This screening covered 15 crystals of space group P-3m1 that contain oxygen. Their net spin moment per atom and band gap on the k-point mesh were computed with r2SCAN in VASP 6.6.1 and are collected in the table. All calculations start from structures previously relaxed with PBE+U. A gap below 0.1 eV counts as zero. The mean atomic mass is not a calculated result. It follows directly from the chemical formula.

```
crystal      net moment per atom (μB)  mean atomic mass (u)  gap on the k-point mesh (eV)
RbK2V3O8                        0.000                  31.7                          0.86
RbCoRe2O8                       0.000                  53.7                          0.72
Ba2VCoO6                        0.000                  48.1                          1.66
CoCu2O2F                        0.665                  39.5                          0.00
Sr3Nb2NiO9                      0.133                  43.4                          2.49
Ba2NiOsO6                       0.400                  62.0                          0.00
Sr3Nb2VO9                       0.199                  42.9                          0.00
Ba5V3Ni2O15                     0.120                  47.9                          0.00
SrCa3V2O9                       0.000                  30.2                          1.70
Ca3Nb2MnO9                      0.333                  33.7                          1.06
Sr5V5O14                        0.208                  38.2                          0.25
KFeW2O8                         0.000                  49.2                          2.16
Rb2Fe2Sb2O7                     0.000                  49.1                          2.71
K3V2CrO8                        0.000                  28.5                          2.29
Sr5V3Mn2O15                     0.360                  37.6                          0.00
```

If we split the table into crystals that contain rubidium and those that do not, the 3 in the first group have a mean net spin moment per atom of 0.000 μB and the rest a mean of 0.202 μB. Where the net spin moment per atom is larger, the band gap on the k-point mesh is usually smaller. The trend has exceptions. Sr3Nb2NiO9 has a larger net spin moment per atom than RbK2V3O8 (0.133 μB against 0.000 μB), yet its band gap on the k-point mesh, 2.49 eV, is larger than that of RbK2V3O8, 0.86 eV. The tendency fails for Ca3Nb2MnO9 and Ba5V3Ni2O15 as well. Although Ca3Nb2MnO9 is the one with the larger net spin moment per atom, at 0.333 μB versus 0.120 μB, its band gap on the k-point mesh of 1.06 eV is larger than the 0.00 eV of Ba5V3Ni2O15.